The formation energy and band gap of 11 crystals that contain tellurium are given below. These values come from calculations with r2SCAN in GPAW 26.7.0. The calculations do not produce the mean atomic mass. That value is fixed by the composition of each crystal.

\begin{tabular}{lrrr}
\hline
crystal & mean atomic mass (u) & formation energy (eV/atom) & band gap (eV) \\
\hline
In2TeS (Ima2) & 97.3 & -0.46 & 0.2 \\
Mn2TeSe (P4/mmm) & 79.1 & -0.64 & 0.7 \\
LiAgTe (half-Heusler) & 80.8 & -0.61 & 0.8 \\
Ag2Te (I4/mmm) & 114.4 & -0.05 & 0.0 \\
Pb6Te3SeS2 (Cm) & 147.4 & -0.57 & 0.9 \\
ZnHg5Te6 (P31m) & 152.8 & -0.27 & 0.0 \\
Cu2HgGeTe4 (Ama2) & 113.8 & -0.11 & 0.0 \\
ZnGa2Te4 (I-4) & 102.2 & -0.48 & 1.5 \\
NiTeSe (P3m1) & 88.4 & -0.28 & 0.0 \\
ZnCuAgSnTe4 (Aem2) & 108.2 & -0.25 & 0.0 \\
ZnCd3Te4 (Pm-3m) & 114.1 & -0.33 & 0.0 \\
\hline
\end{tabular}

Of all the crystals, Ag2Te has the highest formation energy, with −0.05 eV/atom. At the other end stands Mn2TeSe, with −0.64 eV/atom. Next we compare the formation energy with the band gap. Crystals with a higher formation energy mostly have a smaller band gap.

An example against the trend is ZnGa2Te4 compared with Mn2TeSe. With −0.48 eV/atom against −0.64 eV/atom, ZnGa2Te4 has the higher formation energy. Its band gap, however, is larger: 1.5 eV against 0.7 eV. Of the crystals in the table, 3 contain selenium. Their average formation energy is −0.50 eV/atom. For the remaining crystals the average is −0.32 eV/atom.